# Computed ionisation energy and minimum direct gap of selected films that contain arsenic

The table below gives the ionisation energy and minimum direct gap of 10 films that contain arsenic. All values were calculated with PBE in VASP 6.6.1.

```
crystal          crystal structure    film  ionisation energy (eV)  minimum direct gap (eV)
Sr4As2O(100)                I4/mmm   9.7 Å                   2.616                      0.5
Ga5As2P3(100)                I-4m2   5.9 Å                   5.168                      0.8
Al5AsP4(100)                   I-4   4.4 Å                   5.470                      1.0
AlGaIn2As4(010)                 Cm   8.4 Å                   5.039                      1.1
Ga3As2N(100)                  Imm2   7.6 Å                   5.192                      1.2
Al4SbAs3(11-20)                R3m   8.3 Å                   5.140                      1.2
Al2GaAsN2(100)                P2_1  15.5 Å                   5.424                      1.8
GaIn2AsP2(100)                Imm2   4.2 Å                   5.342                      1.9
Cd2AsCl(11-20)                P3m1   4.5 Å                   5.489                      2.0
BAsO4(100)                     I-4   4.6 Å                   6.400                      2.8
```

The highest ionisation energy in the table belongs to BAsO4(100), at 6.400 eV. The lowest belongs to Sr4As2O(100), at 2.616 eV. There is a tendency for the minimum direct gap to be larger when the ionisation energy is higher. The tendency does not hold for Al5AsP4(100) and Ga3As2N(100). With 5.470 eV against 5.192 eV, Al5AsP4(100) has the higher ionisation energy, but with 1.0 eV against 1.2 eV, its minimum direct gap is smaller. The ionisation energy hardly differs between Al5AsP4(100) (5.470 eV) and Cd2AsCl(11-20) (5.489 eV), while the minimum direct gap does: 1.0 eV for Al5AsP4(100), 2.0 eV for Cd2AsCl(11-20).